Crystals that contain sodium: calculated band gaps

For 8 crystals that contain sodium, the band gaps were calculated with HSE06 in VASP. The values are collected in the following table. Structural relaxation preceded these calculations and was performed with r2SCAN. The mean atomic mass requires no calculation, since it is determined by the formula alone.

```
crystal              band gap (eV)  mean atomic mass (u)
Na3LiH4 (Pm-3m)               4.58                  10.0
NaLi2P (Heusler)              2.12                  17.0
NaLaZr2O6 (Fm-3m)             4.37                  44.0
Na3Sb (P6_3/mmc)              1.03                  47.7
NaMgBi (P4/nmm)               0.71                  85.4
Na2HgSnTe2S2 (Fmm2)           0.72                  85.6
NaZnBi (P4/nmm)               0.00                  99.1
NaBiTe2 (Fdd2)                1.29                 121.8
```

Crystals with a higher mean atomic mass tend to have a smaller band gap. The trend does not hold for NaBiTe2 and NaMgBi. Although the mean atomic mass of NaBiTe2 is higher, at 121.8 u compared with 85.4 u, its band gap is larger: 1.29 eV against 0.71 eV.